Listed here are 16 crystals of space group C2/m with their density and mean nearest-neighbour distance. These are calculated values, obtained with SevenNet-0 in SevenNet 0.13.0, not measurements. The mean atomic mass listed here follows from the formula alone and is not an output of the calculations.

\begin{tabular}{lrrr}
\hline
crystal & density (g/cm³) & mean nearest-neighbour distance (Å) & mean atomic mass (u) \\
\hline
Zn2Al3 & 4.34 & 2.7944 & 42.3 \\
Ni3Sn2Sb2 & 8.38 & 2.6214 & 93.9 \\
Li5ReO6 & 4.86 & 1.9763 & 26.4 \\
AlInCu2Sn2O8 & 6.10 & 2.0051 & 45.3 \\
YAlN2 & 4.96 & 2.0835 & 36.0 \\
SnCO4 & 3.84 & 1.5251 & 32.5 \\
LaTaPb2O6 & 8.66 & 2.1498 & 83.0 \\
Si3Ge2 & 3.53 & 2.3883 & 45.9 \\
Sc3Al2InN6 & 4.93 & 2.1176 & 32.3 \\
Pb6SeS5 & 7.43 & 3.0002 & 123.5 \\
Ca2HfRuO6 & 6.06 & 2.0882 & 45.6 \\
NaSc2AuO4 & 5.41 & 2.0777 & 46.7 \\
Mg3CdO4 & 4.85 & 2.1338 & 31.2 \\
Li2TaNbO6 & 5.11 & 2.0078 & 38.4 \\
W3Si4Ge2 & 10.44 & 2.6185 & 89.9 \\
Sc3AlN4 & 4.21 & 2.1590 & 27.2 \\
\hline
\end{tabular}

As a rule, crystals with a higher density also have a higher mean atomic mass, though the tendency is not strict. One exception is Sc3Al2InN6. Its density is higher than that of Si3Ge2 (4.93 g/cm³ against 3.53 g/cm³), yet its mean atomic mass is lower (32.3 u against 45.9 u).

For Si3Ge2, the heavier atoms would by themselves give a higher density than for Sc3Al2InN6. Its atoms, however, take up more room (21.6 Å³ per atom against 10.9 Å³), and this is what makes Si3Ge2 the less dense of the two. Li5ReO6 and SnCO4 likewise go against the tendency. Of the two, Li5ReO6 has the higher density (4.86 g/cm³, compared with 3.84 g/cm³ for SnCO4), and still its mean atomic mass of 26.4 u is lower than the 32.5 u of SnCO4. Although the atoms of SnCO4 are heavier than those of Li5ReO6, SnCO4 has the lower density. This is because its volume per atom is larger, 14.0 Å³ compared with 9.0 Å³, which more than makes up for the heavier atoms. Among these crystals the density is highest for W3Si4Ge2 and lowest for Si3Ge2, with values of 10.44 g/cm³ and 3.53 g/cm³.